r2SCAN calculations in VASP supply the effective hole mass and density for the 7 crystals of space group I4/mmm of this table. The mean atomic mass is derived from the formula alone.

```
crystal	mean atomic mass (u)	hole mass (mₑ)	density (g/cm³)
Li2GeN2	22.90	1.1	2.63
MgSc2O4	25.46	1.1	3.92
Ca2ZrO4	33.63	1.4	3.87
GaIn2N3	56.90	0.9	8.06
Ta2PbBi2O9	80.79	0.8	9.88
Cs2SnPbBr4Cl2	98.22	0.1	4.19
CdPb3Se2S2	119.51	0.1	7.47
```

Ta2PbBi2O9 has the highest density in the table (9.88 g/cm³). The lowest belongs to Li2GeN2 (2.63 g/cm³). The density and the mean atomic mass mostly rise together across the table. GaIn2N3 runs against this: its density is higher than that of Cs2SnPbBr4Cl2 (8.06 g/cm³ against 4.19 g/cm³), yet its mean atomic mass is lower (56.90 u against 98.22 u). The heavier atoms of Cs2SnPbBr4Cl2 would raise its density, but they take up more room: 38.9 Å³ per atom against 11.7 Å³ for GaIn2N3. As density is mean atomic mass over volume per atom, this makes Cs2SnPbBr4Cl2 less dense than GaIn2N3. The tendency also fails for Ta2PbBi2O9 compared with CdPb3Se2S2. Although Ta2PbBi2O9 has a higher density, 9.88 g/cm³ against 7.47 g/cm³, its mean atomic mass is lower: 80.79 u against 119.51 u. Density equals the mean atomic mass divided by the volume per atom. For CdPb3Se2S2 the volume per atom is 26.6 Å³, against 13.6 Å³ for Ta2PbBi2O9, which outweighs its heavier atoms and makes CdPb3Se2S2 the less dense crystal. A mean density of 7.18 g/cm³ holds for the 3 crystals that contain lead, and one of 4.62 g/cm³ for the others.